# Memo on shear modulus, Poisson's ratio and bulk modulus of crystals that contain carbon

The table below lists the shear modulus, Poisson's ratio and bulk modulus of 8 crystals that contain carbon, which I calculated with PBEsol in Quantum ESPRESSO.

```json
[
  {"crystal": "Si4PbC5 (I-4)", "shear modulus (GPa)": 152.25, "Poisson's ratio": 0.190, "bulk modulus (GPa)": 194},
  {"crystal": "Hf3TiC4 (Pm-3m)", "shear modulus (GPa)": 190.49, "Poisson's ratio": 0.202, "bulk modulus (GPa)": 256},
  {"crystal": "ZrHfC2 (P4/mmm)", "shear modulus (GPa)": 181.26, "Poisson's ratio": 0.204, "bulk modulus (GPa)": 245},
  {"crystal": "Zr3TaC4 (Pm-3m)", "shear modulus (GPa)": 190.93, "Poisson's ratio": 0.207, "bulk modulus (GPa)": 263},
  {"crystal": "Si4GeC3 (P-43m)", "shear modulus (GPa)": 106.79, "Poisson's ratio": 0.230, "bulk modulus (GPa)": 162},
  {"crystal": "Ti6AlInC2 (Fm-3m)", "shear modulus (GPa)": 105.66, "Poisson's ratio": 0.232, "bulk modulus (GPa)": 162},
  {"crystal": "La3PbC (Pm-3m)", "shear modulus (GPa)": 41.89, "Poisson's ratio": 0.233, "bulk modulus (GPa)": 65},
  {"crystal": "MoSi3C4 (P3m1)", "shear modulus (GPa)": 142.72, "Poisson's ratio": 0.238, "bulk modulus (GPa)": 225}
]
```

- I find the highest bulk modulus for Zr3TaC4, 263 GPa, and the lowest bulk modulus for La3PbC, 65 GPa.
- Sorting the table by bulk modulus puts most crystals in a similar order by shear modulus, so a higher bulk modulus usually means a higher shear modulus.
- One exception is MoSi3C4: its bulk modulus is higher than that of Si4PbC5 (225 GPa against 194 GPa), yet its shear modulus is lower (142.72 GPa against 152.25 GPa).